Point defects in crystals that contain phosphorus compared by maximum atomic spin moment and distance to the site's neighbours

Using VASP 6.6.1 with r2SCAN, we computed the maximum atomic spin moment and distance to the site's neighbours of 14 point defects in crystals that contain phosphorus. The table summarizes the results.

| crystal | crystal structure | defect | max. spin moment of an atom (μB) | mean distance to neighbours (Å) |
|---|---|---|---|---|
| Li3PO4 | Pmn2_1 | 8.33% Mn | 3.93 | 2.13 |
| CrPO4 | Cmcm | 16.7% Sn | 2.84 | 1.92 |
| Li4HgP2 | R-3m | Mn-doped, cell of 28 atoms | 4.00 | 2.62 |
| GaAlP2 | R3m | S-doped, cell of 28 atoms | 0.28 | 2.46 |
| ZnSnP2 | I-42d | Mo-doped, cell of 40 atoms | 1.46 | 2.38 |
| P | – | Ge-doped, sheet, cell of 32 atoms | 0.23 | 2.32 |
| InP | zinc blende | Hf-doped, cell of 32 atoms | 0.38 | 2.52 |
| Mn6Ni16P7 | Fm-3m | Cl-doped, cell of 29 atoms | 3.82 | 2.25 |
| K2BaMgP2O8 | P-3m1 | Sn-doped, cell of 42 atoms | 0.55 | 1.94 |
| NbPO5 | P4/nmm | Sn-doped, cell of 28 atoms | 0.61 | 2.03 |
| Al5As2P3 | R3m | Ti-doped, cell of 30 atoms | 0.81 | 2.47 |
| BaSnP2O8 | C2/m | 25% Si | 0.59 | 1.62 |
| AlPO4 | C222_1 | Pb-doped, cell of 24 atoms | 0.22 | 2.21 |
| Al4As3P | P-43m | Pb-doped, cell of 32 atoms | 0.10 | 2.74 |

In this table, distance to the site's neighbours and maximum atomic spin moment show no clear relation. For the 4 crystals that contain aluminium, the mean maximum atomic spin moment is 0.35 μB, compared with 1.84 μB for all other entries. In this set, the maximum atomic spin moment is largest for Mn-doped Li4HgP2 (4.00 μB) and smallest for Pb-doped Al4As3P (0.10 μB).